## Calculated defect formation energy and outward shift of the neighbours of point defects in crystals that contain indium

We calculated defect formation energy and outward shift of the neighbours for 8 point defects in crystals that contain indium with PBE. VASP 6.6.1 was used for all runs. The results are listed below.

| crystal | crystal structure | defect | defect formation energy (eV) | mean outward shift of neighbours (Å) |
|---|---|---|---|---|
| InAuSe2 | – | Au-on-Se antisite (4-fold site), sheet, cell of 36 atoms | 2.077 | 0.17 |
| Ga4InP5 | Imm2 | In-on-Ga antisite (site 2 of 2), cell of 30 atoms | 0.498 | 0.14 |
| Al2GaInO6 | R3 | In-on-Ga antisite, cell of 40 atoms | 1.006 | 0.11 |
| NaInSO | Pmm2 | In-on-Na antisite, cell of 32 atoms | 1.551 | 0.01 |
| Al2Ga3InP3N3 | P31m | N vacancy, cell of 35 atoms | 2.178 | 0.01 |
| In2CuAgS4 | I-4 | In vacancy (site 1 of 2), cell of 31 atoms | 3.223 | -0.10 |
| CaAl2InAs | P3m1 | As-on-Ca antisite, cell of 30 atoms | 2.566 | -0.12 |
| AlGaInAs3 | P3m1 | Al-on-In antisite, cell of 24 atoms | -0.624 | -0.14 |

The Au-on-Se antisite in InAuSe2 and the Al-on-In antisite in AlGaInAs3 mark the two ends of the outward shift of the neighbours range. The value is 0.17 Å for the Au-on-Se antisite in InAuSe2 and -0.14 Å for the Al-on-In antisite in AlGaInAs3. Knowing the outward shift of the neighbours of a crystal here says little about its defect formation energy. The energies below are for neutral defects, with atoms exchanged with the pure elements.